Computed mean nearest-neighbour distance, energy above the bulk and ionisation energy for sheets that contain chlorine

This table contains the mean nearest-neighbour distance, energy above the bulk and ionisation energy of 16 sheets that contain chlorine. All values were obtained from calculations with PBE+D3(BJ) in GPAW.

| crystal | form | mean nearest-neighbour distance (Å) | energy above the bulk (J/m²) | ionisation energy (eV) |
|---|---|---|---|---|
| CuCl | 2 layers | 2.1666 | 0.26 | 5.8 |
| HfNCl | 2 layers | 2.2861 | 0.25 | 6.2 |
| ZrSnN2Cl2 | single layer | 2.3122 | 0.26 | 7.1 |
| NbS2Cl2 | 2 layers | 2.3282 | 0.29 | 5.5 |
| TiRhCl6 | 2 layers | 2.3383 | 0.24 | 5.4 |
| NiCl2 | 2 layers | 2.3861 | 0.24 | 6.5 |
| CuTe2Cl | 3 layers | 2.4352 | 0.46 | 5.0 |
| ZnCl2 | 4 layers | 2.4651 | 0.21 | 7.8 |
| MgZnCl4 | single layer | 2.4804 | 0.20 | 7.9 |
| ZnCdCl4 | 2 layers | 2.5090 | 0.20 | 7.8 |
| MgCdCl4 | 2 layers | 2.5374 | 0.20 | 7.9 |
| BiClO | 2 layers | 2.5706 | 0.43 | 7.4 |
| TiPbI3Cl3 | single layer | 2.5988 | 0.19 | 6.3 |
| LiBiCl4 | 2 layers | 2.6280 | 0.18 | 7.4 |
| YCl3 | single layer | 2.6399 | 0.15 | 8.3 |
| CdCl2 | 2 layers | 2.6492 | 0.20 | 8.0 |

- Among these crystals, the energy above the bulk is highest for CuTe2Cl (0.46 J/m²) and lowest for YCl3 (0.15 J/m²).
- A tendency can be observed for the mean nearest-neighbour distance to be smaller in crystals whose energy above the bulk is higher, though not without exceptions.
- Compared with TiRhCl6, BiClO has the higher energy above the bulk (0.43 J/m² against 0.24 J/m²) and nevertheless the larger mean nearest-neighbour distance (2.5706 Å against 2.3383 Å), contrary to the tendency.
- A further exception is found for CuTe2Cl and HfNCl. Although CuTe2Cl has the higher energy above the bulk (0.46 J/m² against 0.25 J/m²), its mean nearest-neighbour distance of 2.4352 Å is larger than that of HfNCl, which is 2.2861 Å.